Calculated minimum direct gaps for crystals that contain magnesium

We calculated the minimum direct gaps for 13 crystals that contain magnesium, using WC in SIESTA, and collected the results in the table that follows. The crystal structures were relaxed beforehand with PBE, and these calculations start from those structures. The mean atomic mass column is different from the others, since it comes straight from the formula rather than from any calculation.

```json
[
  {"crystal": "MgZnCdTe3", "structure": "P3m1", "minimum direct gap (eV)": 1.0, "mean atomic mass (u)": 97},
  {"crystal": "MgCd2Te2Se", "structure": "P3m1", "minimum direct gap (eV)": 0.8, "mean atomic mass (u)": 97},
  {"crystal": "MgCd5Te3S3", "structure": "Pm", "minimum direct gap (eV)": 0.6, "mean atomic mass (u)": 89},
  {"crystal": "MgZnCd2Se4", "structure": "I-4", "minimum direct gap (eV)": 1.1, "mean atomic mass (u)": 79},
  {"crystal": "Mg3HgSeS3", "structure": "P3m1", "minimum direct gap (eV)": 1.3, "mean atomic mass (u)": 56},
  {"crystal": "Mg3TeSeS", "structure": "P3m1", "minimum direct gap (eV)": 1.4, "mean atomic mass (u)": 52},
  {"crystal": "MgZn2CdO4", "structure": "Amm2", "minimum direct gap (eV)": 0.7, "mean atomic mass (u)": 41},
  {"crystal": "Mg2ZnCdO4", "structure": "P4mm", "minimum direct gap (eV)": 1.7, "mean atomic mass (u)": 36},
  {"crystal": "Mg2SiSnN4", "structure": "I-4", "minimum direct gap (eV)": 2.4, "mean atomic mass (u)": 31},
  {"crystal": "MgCo2O4", "structure": "spinel", "minimum direct gap (eV)": 0.7, "mean atomic mass (u)": 29},
  {"crystal": "MgTi2ZnO6", "structure": "R3", "minimum direct gap (eV)": 3.3, "mean atomic mass (u)": 28},
  {"crystal": "Mg3ZnO4", "structure": "P3m1", "minimum direct gap (eV)": 2.1, "mean atomic mass (u)": 25},
  {"crystal": "MgZnAl4O8", "structure": "F-43m", "minimum direct gap (eV)": 4.3, "mean atomic mass (u)": 23}
]
```

If you run down the column, MgZnAl4O8 has the largest minimum direct gap at 4.3 eV, and MgCd5Te3S3 has the smallest at 0.6 eV. On the whole, the larger the minimum direct gap, the lower the mean atomic mass, as a rule rather than without fail. Compare Mg3HgSeS3 with MgCo2O4. The minimum direct gap is larger for Mg3HgSeS3 (1.3 eV against 0.7 eV), but the mean atomic mass of Mg3HgSeS3 is higher (56 u against 29 u).